Calculations with PBEsol, carried out in the unnamed plane-wave code, provide the density, lattice parameter a and birefringence of the 8 crystals of space group I4mm listed in the table below.

```
crystal,density (g/cm³),a (Å),"birefringence, extraordinary less ordinary index"
Cs4Ca4SbAs2P,3.740,7.3172,-0.0560
Cs2PtCl5F,4.245,7.0777,-0.0749
Cs2PtClF5,4.991,6.7638,0.0312
Ba4I2BrClF4,5.221,6.2973,-0.0431
Ac4BrCl3O4,7.549,5.9728,-0.0301
Ac4Br3ClO4,7.808,6.0072,-0.0297
BaPb3O4,8.359,5.8732,-0.2012
HfTiPb2O6,9.286,5.6564,-0.0612
```

The highest birefringence in the table belongs to Cs2PtClF5, at 0.0312, while the lowest is that of BaPb3O4, at -0.2012. No clear connection between the birefringence and the lattice parameter a can be discerned in these data. A mean birefringence of -0.0293 is found for the 5 crystals that contain chlorine, compared with -0.1061 for the rest of the table.